Films that contain tellurium, calculated minimum direct gap and ionisation energy

The table lists 12 films that contain tellurium with their minimum direct gap and ionisation energy, calculated with PBEsol in GPAW with local orbitals. The crystal structures had been relaxed beforehand with r2SCAN.

```
crystal            crystal structure    film  minimum direct gap (eV)  ionisation energy (eV)
RbInTe2(101)                  I4/mcm   8.5 Å                    1.522                    4.58
PbTe(010)                  NiAs type  15.5 Å                    0.413                    4.59
Ge6TeSe5(010)                     Cm  11.9 Å                    1.068                    4.92
YTeCl(11-20)                  P6_3mc   4.2 Å                    1.844                    5.60
SnPbTe2(110)                  P4/mmm  12.7 Å                    0.751                    4.28
Zn5Te4Se(010)                     Cm   6.4 Å                    1.887                    5.33
ZnHgTeSe(11-20)                 P3m1   4.3 Å                    2.122                    5.62
HgCdTe2(11-20)                  P3m1  11.5 Å                    0.945                    5.14
GeSn2Te2Se(11-20)               P3m1   8.5 Å                    0.952                    4.68
Ge2BiSbTe5(010)                   Cm   6.1 Å                    0.925                    4.54
ZnCd2Te2Se(010)                 Imm2   6.6 Å                    1.167                    5.20
Sc2GeTe4(100)                  I-4m2   8.7 Å                    0.682                    4.82
```

A higher ionisation energy tends to go with a larger minimum direct gap, though not in every case. Against the tendency, the minimum direct gap of HgCdTe2(11-20) is smaller than that of RbInTe2(101) (0.945 eV against 1.522 eV), although HgCdTe2(11-20) has the higher ionisation energy (5.14 eV against 4.58 eV). Similar ionisation energy, different minimum direct gap: RbInTe2(101) has 4.58 eV and 1.522 eV, PbTe(010) has 4.59 eV and 0.413 eV.